# Computed ionisation energy, band gap and surface energy for films that contain arsenic

For this sheet I ran PBE calculations in VASP on 11 films that contain arsenic. The table gives the resulting ionisation energy, band gap and surface energy.

<table>
<tr><th>crystal</th><th>crystal structure</th><th>film</th><th>ionisation energy (eV)</th><th>band gap (eV)</th><th>surface energy (J/m²)</th></tr>
<tr><td>Cs6InAs3(010)</td><td>P2_1/m</td><td>12.9 Å</td><td>1.86</td><td>0.22</td><td>0.12</td></tr>
<tr><td>Al2InBi2As(010)</td><td>Cm</td><td>8.9 Å</td><td>4.46</td><td>0.73</td><td>0.34</td></tr>
<tr><td>Ga2In3Sb4As(11-20)</td><td>R3m</td><td>4.5 Å</td><td>4.88</td><td>1.08</td><td>0.30</td></tr>
<tr><td>In5AsN4(100)</td><td>Imm2</td><td>7.3 Å</td><td>4.99</td><td>0.47</td><td>0.82</td></tr>
<tr><td>Al4GaSb2As3(11-20)</td><td>R3m</td><td>8.4 Å</td><td>5.01</td><td>0.90</td><td>0.54</td></tr>
<tr><td>GaIn2As3(11-20)</td><td>P3m1</td><td>4.3 Å</td><td>5.16</td><td>1.50</td><td>0.35</td></tr>
<tr><td>Al3AsN2(100)</td><td>Imm2</td><td>6.6 Å</td><td>5.30</td><td>1.78</td><td>0.90</td></tr>
<tr><td>Al2GaIn2As5(11-20)</td><td>R3m</td><td>4.2 Å</td><td>5.35</td><td>1.71</td><td>0.42</td></tr>
<tr><td>Al3AsP2(010)</td><td>Imm2</td><td>11.8 Å</td><td>5.47</td><td>1.07</td><td>0.88</td></tr>
<tr><td>LiMnAsO4(100)</td><td>I-4</td><td>10.0 Å</td><td>6.04</td><td>1.58</td><td>0.51</td></tr>
<tr><td>RbAsF6(11-20)</td><td>R-3</td><td>3.9 Å</td><td>9.16</td><td>5.35</td><td>0.08</td></tr>
</table>

Sorting the crystals by surface energy does not bring their ionisation energy into any recognisable order. Averaged over the 5 crystals that contain aluminium, the surface energy is 0.62 J/m². The remaining crystals average 0.36 J/m².